Calculated values of Fermi velocity, degree of spin polarisation near the Fermi level and maximum atomic spin moment across crystals of three elements

Using SCAN as implemented in VASP, we computed the Fermi velocity, degree of spin polarisation near the Fermi level and maximum atomic spin moment of 10 crystals of three elements. The table below summarizes these values. The mean atomic mass in the table is not a calculated result, but follows directly from the chemical formula.

| crystal | structure | mean Fermi velocity (×10⁵ m/s) | degree of spin polarisation (%) | mean atomic mass (u) | max. spin moment of an atom (μB) |
|---|---|---|---|---|---|
| TaRuC2 | P4/mmm | 3.38 | 43.8 | 76.5 | 0.7 |
| Ti2MnOs | Heusler | 4.97 | 55.1 | 85.2 | 1.0 |
| CdCo2Ge | Heusler | 4.78 | 35.9 | 75.7 | 1.1 |
| VRh2Sn | I4/mmm | 3.11 | 59.1 | 93.9 | 1.6 |
| CdNi2Ru | Heusler | 2.72 | 58.7 | 82.7 | 1.7 |
| Co2AgSn | F-43m | 2.88 | 74.7 | 86.1 | 1.9 |
| Co2AgRh | P3m1 | 4.13 | 49.3 | 82.2 | 2.0 |
| MnFe2Si | Heusler | 1.49 | 99.9 | 48.7 | 2.8 |
| FeCo2Pt | C2/m | 4.36 | 52.7 | 92.2 | 3.1 |
| CaFeO2 | P4/mmm | 3.80 | 64.3 | 32.0 | 3.4 |

In general, the Fermi velocity is lower where the degree of spin polarisation near the Fermi level is higher, although the trend is not strict. Compare Ti2MnOs with TaRuC2. The degree of spin polarisation near the Fermi level is higher for Ti2MnOs (55.1 % against 43.8 %), but the Fermi velocity of Ti2MnOs is higher (4.97 ×10⁵ m/s against 3.38 ×10⁵ m/s). The same kind of exception also appears for CaFeO2 and CdNi2Ru, where the higher degree of spin polarisation near the Fermi level belongs to CaFeO2 (64.3 % against 58.7 %) and yet the Fermi velocity of CaFeO2 is higher, at 3.80 ×10⁵ m/s compared with 2.72 ×10⁵ m/s for CdNi2Ru. The 3 crystals that contain iron have a mean degree of spin polarisation near the Fermi level of 72.3 %, while the others average 53.8 %. The highest degree of spin polarisation near the Fermi level in the table belongs to MnFe2Si (99.9 %), and the lowest belongs to CdCo2Ge (35.9 %).